Band gap and formation energy of crystals of space group C2

Using GPAW 26.7.0 with PBEsol, we computed the band gap and formation energy of 16 crystals of space group C2, and the table reports the results. Only the mean atomic mass is not a computed quantity here, as it is determined by the formula.

| crystal | mean atomic mass (u) | band gap (eV) | formation energy (eV/atom) |
|---|---|---|---|
| YHf2InO7 | 61.2 | 3.4 | −2.999 |
| TiSi2O6 | 22.2 | 4.3 | −2.835 |
| Mg3ZnSi4O12 | 22.1 | 4.1 | −2.679 |
| ScInGe2O7 | 37.9 | 2.9 | −2.131 |
| KCrAs2O7 | 32.1 | 1.3 | −1.485 |
| MgAl2Se2S2 | 42.9 | 2.8 | −1.067 |
| LuSbP | 109.2 | 0.0 | −0.752 |
| Hf2Si3Ge | 85.6 | 0.0 | −0.584 |
| ZnAl2Te2Se2 | 76.1 | 1.4 | −0.580 |
| In2Au2S3O3 | 76.8 | 0.4 | −0.518 |
| Ge2SnS6 | 50.7 | 1.4 | −0.283 |
| Ag2HgSnSe2S2 | 94.6 | 0.0 | −0.228 |
| AlGaAg2As2I2 | 89.5 | 0.6 | −0.180 |
| Te11Se | 123.5 | 0.0 | 0.002 |
| Ga9Pb | 83.5 | 0.0 | 0.022 |
| Co3W2Mo3 | 104.0 | 0.0 | 0.181 |

As a rule, though not without exceptions, the crystals with the larger band gaps show the lower formation energies. An example that departs from the trend is AlGaAg2As2I2. Its band gap of 0.6 eV lies above the 0.0 eV of LuSbP, yet its formation energy is higher: −0.180 eV/atom against −0.752 eV/atom. The tendency likewise fails for Ge2SnS6 and Hf2Si3Ge. At 1.4 eV, the band gap of Ge2SnS6 is larger than the 0.0 eV of Hf2Si3Ge, while its formation energy, at −0.283 eV/atom, is higher than that of Hf2Si3Ge (−0.584 eV/atom). Of all entries, Co3W2Mo3 shows the highest formation energy and YHf2InO7 the lowest, at 0.181 eV/atom and −2.999 eV/atom respectively. A mean formation energy of −2.108 eV/atom is found for the 6 crystals that contain oxygen, compared with −0.347 eV/atom for the rest.